For 9 crystals of space group P4mm, maximum zone-centre phonon frequency without LO shift, minimum direct gap, minimum optical phonon frequency and volume per atom were computed with SIESTA 5.4.2 at the PBEsol level and are collected below.

| crystal | max. phonon at Γ, no LO shift (cm⁻¹) | minimum direct gap (eV) | min. optical phonon at Γ (cm⁻¹) | volume per atom (Å³) |
|---|---|---|---|---|
| Sr2H2BrCl | 940 | 3.932 | 90.9 | 20.03 |
| Sr2ZrHfO6 | 792 | 3.671 | 49.1 | 13.95 |
| TiGeO3 | 805 | 2.769 | -87.3 | 12.29 |
| HfPbO3 | 571 | 2.503 | -38.4 | 14.06 |
| BaTiO3 | 513 | 2.160 | -115.2 | 12.72 |
| ZrSnO3 | 589 | 1.990 | -103.0 | 14.30 |
| PbTiO3 | 586 | 1.882 | 74.2 | 12.36 |
| NaBiBr2F2 | 290 | 1.506 | 38.9 | 19.32 |
| NaAsPI | 497 | 1.234 | 55.0 | 29.28 |

The largest minimum direct gap in the table belongs to Sr2H2BrCl (3.932 eV), the smallest to NaAsPI (1.234 eV). A higher maximum zone-centre phonon frequency without LO shift mostly goes with a larger minimum direct gap, though not in every case. An exception is ZrSnO3, whose maximum zone-centre phonon frequency without LO shift of 589 cm⁻¹ exceeds that of HfPbO3 (571 cm⁻¹), yet whose minimum direct gap (1.990 eV) is smaller than that of HfPbO3 (2.503 eV). A further exception is PbTiO3: its maximum zone-centre phonon frequency without LO shift of 586 cm⁻¹ is higher than the 513 cm⁻¹ of BaTiO3, yet its minimum direct gap of 1.882 eV is smaller than that of BaTiO3 (2.160 eV). Where the table lists a negative phonon frequency, the frequency is imaginary. This result implies that the crystal is not stable in the structure considered.